Below are the phonon-limited resistivity at 300 K, lattice parameter a and formation energy for 9 crystals of space group Fm-3m. I computed every value with PBEsol in the unnamed code.

```json
[
  {"crystal": "InPd6Sn", "resistivity from phonons at 300 K (μΩ cm)": 21.37, "a (Å)": 7.94, "formation energy (eV/atom)": -0.498},
  {"crystal": "TiPd7", "resistivity from phonons at 300 K (μΩ cm)": 18.25, "a (Å)": 7.75, "formation energy (eV/atom)": -0.334},
  {"crystal": "YMg3", "resistivity from phonons at 300 K (μΩ cm)": 14.84, "a (Å)": 7.26, "formation energy (eV/atom)": -0.090},
  {"crystal": "LiPd7", "resistivity from phonons at 300 K (μΩ cm)": 11.83, "a (Å)": 7.70, "formation energy (eV/atom)": -0.150},
  {"crystal": "Cu7Si", "resistivity from phonons at 300 K (μΩ cm)": 6.24, "a (Å)": 7.15, "formation energy (eV/atom)": -0.067},
  {"crystal": "TaMo3", "resistivity from phonons at 300 K (μΩ cm)": 5.84, "a (Å)": 6.32, "formation energy (eV/atom)": -0.120},
  {"crystal": "InCu7", "resistivity from phonons at 300 K (μΩ cm)": 3.79, "a (Å)": 7.37, "formation energy (eV/atom)": 0.043},
  {"crystal": "GaCu7", "resistivity from phonons at 300 K (μΩ cm)": 3.64, "a (Å)": 7.20, "formation energy (eV/atom)": -0.062},
  {"crystal": "AlCu7", "resistivity from phonons at 300 K (μΩ cm)": 3.47, "a (Å)": 7.20, "formation energy (eV/atom)": -0.096}
]
```

I get the lowest phonon-limited resistivity at 300 K for AlCu7 (3.47 μΩ cm) and the highest phonon-limited resistivity at 300 K for InPd6Sn (21.37 μΩ cm). On the whole the formation energy falls as the phonon-limited resistivity at 300 K rises, with some exceptions. One exception is YMg3: its phonon-limited resistivity at 300 K is higher than that of TaMo3 (14.84 μΩ cm against 5.84 μΩ cm), yet its formation energy is higher (−0.090 eV/atom against −0.120 eV/atom). In AlCu7 3.47 μΩ cm, GaCu7 3.64 μΩ cm, InCu7 3.79 μΩ cm, where only one element changes down a group, the phonon-limited resistivity at 300 K increases every time.